**Maximum shift of a host atom and defect formation energy of gallium interstitials**

The table below lists maximum shift of a host atom and defect formation energy for 13 gallium interstitials. These are calculated values, obtained with PET-MAD-S 1.6 using UPET.

<table>
<tr><th>crystal</th><th>crystal structure</th><th>defect</th><th>max. shift of a host atom (Å)</th><th>defect formation energy (eV)</th></tr>
<tr><td>GaSb</td><td>zinc blende</td><td>Ga interstitial, cell of 33 atoms</td><td>0.08</td><td>2.245</td></tr>
<tr><td>Ga2BiAs</td><td>R3m</td><td>Ga interstitial, cell of 29 atoms</td><td>0.09</td><td>1.592</td></tr>
<tr><td>AlGa5Sb5As</td><td>Pmm2</td><td>Ga interstitial, cell of 25 atoms</td><td>0.11</td><td>1.815</td></tr>
<tr><td>GaAlP2</td><td>P-4m2</td><td>Ga interstitial, cell of 33 atoms</td><td>0.12</td><td>3.550</td></tr>
<tr><td>Ga3Sb2P</td><td>P3m1</td><td>Ga interstitial, cell of 25 atoms</td><td>0.15</td><td>2.093</td></tr>
<tr><td>AlGa2InSb4</td><td>Cm</td><td>Ga interstitial, cell of 33 atoms</td><td>0.16</td><td>1.553</td></tr>
<tr><td>GaIn3Pt2</td><td>P-4m2</td><td>Ga interstitial, cell of 25 atoms</td><td>0.21</td><td>1.189</td></tr>
<tr><td>GaInAsN</td><td>R3m</td><td>Ga interstitial, −1% biaxial strain in the (0001) plane, cell of 29 atoms</td><td>0.24</td><td>3.031</td></tr>
<tr><td>GaN</td><td>wurtzite</td><td>Ga interstitial, +1% biaxial strain in the (0001) plane, cell of 37 atoms</td><td>0.82</td><td>8.560</td></tr>
<tr><td>Ga5PN4</td><td>R3m</td><td>Ga interstitial, cell of 31 atoms</td><td>1.49</td><td>4.513</td></tr>
<tr><td>Al2GaInSe6</td><td>Pm</td><td>Ga interstitial, cell of 31 atoms</td><td>1.56</td><td>1.606</td></tr>
<tr><td>Ga4In2Sb3As3</td><td>P3m1</td><td>Ga interstitial, cell of 37 atoms</td><td>2.62</td><td>1.516</td></tr>
<tr><td>GaInBAs3</td><td>P3m1</td><td>Ga interstitial, cell of 25 atoms</td><td>3.11</td><td>1.475</td></tr>
</table>

The Ga interstitial in GaN has the highest defect formation energy, at 8.560 eV, while the Ga interstitial in GaIn3Pt2 has the lowest, at 1.189 eV. I could not see any consistent connection between the defect formation energies and the maximum shifts of a host atom in this set.